**Crystals of space group R3, calculated Debye temperature and elastic constant C11**

The Debye temperature and elastic constant C11 below were calculated for 17 crystals of space group R3 with MACE-MPA-0, using MACE 0.3.16.

```
crystal        elastic Debye temperature (K)  C11 (GPa)
GaIn6Sb7                                 188      72.64
Ga2InSb3                                 218      78.21
ZnSiBi2O6                                256     195.70
MnCo3Ge3Pb                               271     160.25
Na2NbBiO6                                339     153.95
Nb3CoAgMo3                               347     273.04
LiTiSnBiO6                               408     199.48
Na3NbH6O7                                408      58.24
Mn3FeGe4                                 417     203.47
Zn2GePbO6                                439     279.39
Cu4SiGeSn2O12                            458     284.47
MgTiGeSnO6                               464     221.50
MgTiZnSnO6                               478     246.05
LaYCr2O6                                 524     302.30
LaSc3O6                                  526     266.71
Zr3Si3N8                                 544     216.12
Cr3MoSi4                                 600     306.28
```

Crystals with a higher Debye temperature mostly have a higher elastic constant C11 as well. Compare Zr3Si3N8 with Zn2GePbO6. With 544 K, Zr3Si3N8 has the higher Debye temperature (against 439 K), yet its elastic constant C11 of 216.12 GPa is lower than the 279.39 GPa of Zn2GePbO6.